**Lattice parameter a, density of states near the Fermi level and formation energy across a set of crystals of space group P-3m1 that contain phosphorus**

The table below lists the calculated lattice parameter a, density of states near the Fermi level and formation energy of 13 crystals of space group P-3m1 that contain phosphorus, obtained with PBEsol in VASP 6.6.1.

```
crystal,a (Å),DOS within 0.2 eV of the Fermi level (states/eV per atom),formation energy (eV/atom)
Cd3P2,4.187,0.186,0.0429
Cu3P,3.991,0.253,-0.0263
BaHg2P2,4.393,0.068,-0.4427
NiWP2,3.314,0.241,-0.5026
MnNiP2,3.301,0.496,-0.5437
CrFeP2,3.158,0.675,-0.5543
Nb3P2C,3.290,0.522,-0.6865
ZrCu2P2,3.776,0.143,-0.7278
VMnP2,3.116,0.731,-0.7488
TaNbP2,3.345,0.500,-0.7737
NbMnP2,3.262,0.553,-0.8102
Nb4BP2C,3.293,0.264,-0.9131
Zr2PC,3.415,0.585,-1.0170
```

In this set the density of states near the Fermi level and the lattice parameter a pull in opposite directions: where the density of states near the Fermi level is higher, the lattice parameter a is mostly smaller. Not every crystal follows this pattern. Compare Zr2PC and Nb4BP2C, whose density of states near the Fermi level values are 0.585 states/eV per atom and 0.264 states/eV per atom, respectively. Although the density of states near the Fermi level of Zr2PC is higher, its lattice parameter a (3.415 Å) is larger than that of Nb4BP2C (3.293 Å). The mean density of states near the Fermi level is 0.593 states/eV per atom among the 3 crystals that contain manganese and 0.344 states/eV per atom among the rest.